### Change in volume per atom, substitution energy and distance to the site's neighbours of magnesium-doped crystals: calculated values

This exercise uses calculated data for 8 magnesium-doped crystals. The table gives change in volume per atom, substitution energy and distance to the site's neighbours, obtained with PET-OMat-S in UPET.

```
crystal	crystal structure	defect	change in volume (%)	substitution energy (eV)	mean distance to neighbours (Å)
Sc5InN6	P2/m	Mg-doped, cell of 24 atoms	-0.21	3.1	2.3066
Si5Ge	Imm2	Mg-doped, cell of 30 atoms	1.92	1.8	2.5723
SiSn	P3m1	Mg-doped, cell of 36 atoms	0.01	1.0	2.6719
Mo	bcc	Mg-doped, cell of 32 atoms	0.16	0.9	2.7909
SiGe2C	P3m1	Mg-doped, cell of 36 atoms	-0.28	0.9	2.0478
AlGa5Sb6	Cm	Mg-doped, cell of 24 atoms	1.10	0.2	2.7633
GaIn2P3	I-4m2	Mg-doped, −1% biaxial strain in the (001) plane, cell of 30 atoms	0.58	0.1	2.5258
Ga3InP4	Amm2	Mg-doped, cell of 32 atoms	-0.42	-0.2	2.4764
```

The highest substitution energy in the table belongs to Mg-doped Sc5InN6, at 3.1 eV. The lowest belongs to Mg-doped Ga3InP4, at −0.2 eV. Now we compare the change in volume per atom with the substitution energy. In this table, no clear relation between them can be seen. We now average the substitution energy over two groups. For the 3 crystals that contain gallium, the mean is 0.0 eV. For all others it is 1.5 eV. All defects here carry no charge. The energies refer to exchange of atoms with the pure elements.